**Density of states near the Fermi level and work function across sheets that contain selenium**

This page collects 6 sheets that contain selenium together with their density of states near the Fermi level and work function, which we calculated with PBEsol using VASP. These calculations start from structures that had already been relaxed with PBE+D3(BJ).

<table>
<tr><th>crystal</th><th>form</th><th>DOS within 0.2 eV of the Fermi level (states/eV per atom)</th><th>work function (eV)</th></tr>
<tr><td>MoSnSe2S2</td><td>2 layers</td><td>0.4</td><td>5.64</td></tr>
<tr><td>Hf3SnSe8</td><td>2 layers</td><td>0.1</td><td>5.74</td></tr>
<tr><td>GeSeS</td><td>4 layers</td><td>0.1</td><td>5.71</td></tr>
<tr><td>TiSnSe4</td><td>single layer</td><td>0.2</td><td>5.69</td></tr>
<tr><td>NbSnSe2S2</td><td>3 layers</td><td>0.4</td><td>5.47</td></tr>
<tr><td>TiSe2</td><td>5 layers</td><td>0.3</td><td>5.38</td></tr>
</table>

On the whole, the work function runs against the density of states near the Fermi level: where the density of states near the Fermi level is higher, the work function tends to be smaller. The tendency does not hold for MoSnSe2S2 and TiSe2. Although the density of states near the Fermi level of MoSnSe2S2 is higher (0.4 states/eV per atom against 0.3 states/eV per atom), its work function is larger than that of TiSe2 (5.64 eV against 5.38 eV).